Here we list maximum gap near the Fermi level and change in volume per atom for 19 point defects in crystals that contain nickel. The calculations used r2SCAN and were run in the unnamed plane-wave code.

| crystal | crystal structure | defect | max. gap near the Fermi level (eV) | change in volume (%) |
|---|---|---|---|---|
| Ni2SiO4 | spinel | S-doped, cell of 28 atoms | 1.3 | 4.670 |
| GeNi2O4 | spinel | P-doped, cell of 56 atoms | 0.7 | 2.191 |
| TiNiO3 | R-3 | Nb-doped, cell of 40 atoms | 2.0 | 1.203 |
| Rb4Ni3Pd3S8 | C2 | Al-doped, cell of 36 atoms | 0.8 | 1.171 |
| NiCN2 | Cmcm | O-doped, cell of 32 atoms | 1.5 | 1.067 |
| MnNiF6 | R-3 | Mg-doped, cell of 32 atoms | 1.4 | 0.989 |
| Sr2NiTeO6 | I4/m | La-doped, cell of 50 atoms | 1.6 | 0.851 |
| ZrHf2Ni4Sb4 | I-42m | Rh-doped, cell of 44 atoms | 0.7 | 0.828 |
| Mg4NiO5 | C2/m | Fe-doped, cell of 50 atoms | 1.5 | 0.470 |
| BaNiO2 | Cmcm | Fe-doped, cell of 32 atoms | 0.4 | 0.291 |
| Zr3Ni3Sb4 | I-43d | Co-doped, cell of 40 atoms | 0.5 | 0.053 |
| Ti2MnNiO6 | R3 | Cu-doped, cell of 40 atoms | 1.0 | −0.067 |
| NiSnF6 | R-3 | In-doped, cell of 32 atoms | 2.6 | −0.230 |
| NiMoO4 | P2/c | Ga-doped, cell of 24 atoms | 1.2 | −0.299 |
| Ca2NiN2 | I4/mmm | O-doped, cell of 30 atoms | 0.4 | −0.709 |
| BaNi2As2O8 | R-3 | P-doped, cell of 52 atoms | 2.7 | −0.905 |
| Y2ZnNiO6 | R-3 | Al-doped, cell of 40 atoms | 0.9 | −0.997 |
| Ta2NiO6 | P4_2/mnm | Al-doped, cell of 36 atoms | 1.8 | −1.217 |
| Ni3TeO6 | R3 | V-doped, cell of 40 atoms | 0.9 | −2.227 |

In this table, the maximum gap near the Fermi level says little about the change in volume per atom.